## Data on crystals that contain magnesium: density and mean nearest-neighbour distance

Calculated with LDA in GPAW 26.7.0, the density and mean nearest-neighbour distance of 12 crystals that contain magnesium are set out below. With LDA, calculated volumes are generally slightly below the measured values, so the densities come out slightly high.

| crystal | density (g/cm³) | mean nearest-neighbour distance (Å) |
|---|---|---|
| MgHf2ZnO6 (R3) | 8.147 | 2.014 |
| MgScAu2 (Heusler) | 11.003 | 2.832 |
| MgScNO (P4/mmm) | 4.068 | 2.152 |
| MgNi2Sb (Heusler) | 8.032 | 2.605 |
| Mg4GePb (P4/mmm) | 4.533 | 2.791 |
| MgCdGe2P4 (I-4) | 3.919 | 2.367 |
| Mg3ZnO4 (P-43m) | 3.673 | 1.950 |
| LiMg2 (P-6m2) | 1.505 | 3.014 |
| MgI2 (CdI2 type) | 4.800 | 2.879 |
| MgSe (zinc blende) | 3.393 | 2.541 |
| MgO (NiAs type) | 3.655 | 2.094 |
| MgBeC4 (Cmmm) | 2.109 | 1.480 |

Of the crystals listed, MgScAu2 has the highest density (11.003 g/cm³) and LiMg2 the lowest density (1.505 g/cm³). In this table the mean nearest-neighbour distance and the density show no clear relation. The mean nearest-neighbour distance of MgScAu2, 2.832 Å, is close to that of Mg4GePb, 2.791 Å. Their densities, however, are 11.003 g/cm³ and 4.533 g/cm³.